**Calculated change in volume per atom and distance to the site's neighbours for point defects in crystals that contain zirconium**

The change in volume per atom and distance to the site's neighbours tabulated here were calculated for 8 point defects in crystals that contain zirconium. The calculations used PET-OMat-S and were run in UPET.

```
crystal	crystal structure	defect	change in volume (%)	mean distance to neighbours (Å)
ZrHfSi2O8	I-4m2	Ga-doped, cell of 36 atoms	2.148	1.81
ZrSiO4	I4_1/a	12.5% N	1.537	1.75
ZrTiN2	Amm2	Hf-doped, cell of 24 atoms	1.341	2.24
Zr3TiO8	P-43m	12.5% N	0.925	1.90
ZrWS2	Pmm2	6.25% Se	0.888	2.65
ZrHfC2	R-3m	N-doped, cell of 28 atoms	-0.439	2.34
ZrN	NiAs type	12.5% Hf	-0.443	2.28
Zr2InPd2Sb	I-42d	Co-doped, cell of 24 atoms	-1.454	2.67
```

As a rule, though not without exceptions, the crystals with a larger distance to the site's neighbours are those with a smaller change in volume per atom. An exception is ZrWS2 with 6.25% Se compared with ZrN with 12.5% Hf: although the distance to the site's neighbours of ZrWS2 with 6.25% Se is larger (2.65 Å against 2.28 Å), its change in volume per atom is larger (0.888 % against −0.443 %). ZrWS2 with 6.25% Se and Co-doped Zr2InPd2Sb are practically level in distance to the site's neighbours, with 2.65 Å and 2.67 Å, yet their change in volume per atom differs clearly, being 0.888 % for the former and −1.454 % for the latter.